Mean nearest-neighbour distance and Debye temperature for crystals that contain gallium, as calculated

The following table holds 12 crystals that contain gallium. For each of them the mean nearest-neighbour distance and Debye temperature were calculated with LDA, and the program used was CP2K 2026.2.

| crystal | mean nearest-neighbour distance (Å) | elastic Debye temperature (K) |
|---|---|---|
| GaBi (zinc blende) | 2.71 | 191.24 |
| AlGaIn2Bi2As2 (Pmm2) | 2.59 | 215.55 |
| AlGaIn2Sb4 (P-4m2) | 2.68 | 234.95 |
| GaIn3As4 (P-43m) | 2.52 | 258.16 |
| ZnAlGaSe4 (I-4) | 2.40 | 279.89 |
| Zn2GaAgS4 (I-42m) | 2.30 | 318.64 |
| Sc2GaInS6 (Cm) | 2.38 | 325.07 |
| Al3GaSbAs3 (R3m) | 2.46 | 347.85 |
| Ga2AsP (P-4m2) | 2.37 | 387.61 |
| Ga4AsP3 (P-43m) | 2.36 | 415.05 |
| GaBP2 (R3m) | 2.06 | 616.47 |
| GaBP2 (P3m1) | 2.06 | 624.82 |

In most of the table, the mean nearest-neighbour distance falls as the Debye temperature rises, so that a higher Debye temperature tends to come with a smaller mean nearest-neighbour distance. Al3GaSbAs3 and Zn2GaAgS4 go against this. Although Al3GaSbAs3 has the higher Debye temperature of the two (347.85 K and 318.64 K), its mean nearest-neighbour distance of 2.46 Å is larger than the 2.30 Å of Zn2GaAgS4. Of the crystals in the table, 4 contain phosphorus. Their mean Debye temperature is 510.99 K, while that of the others is 271.42 K. Of all the crystals in the table, GaBP2 (P3m1) has the highest Debye temperature, 624.82 K, and GaBi the lowest, 191.24 K.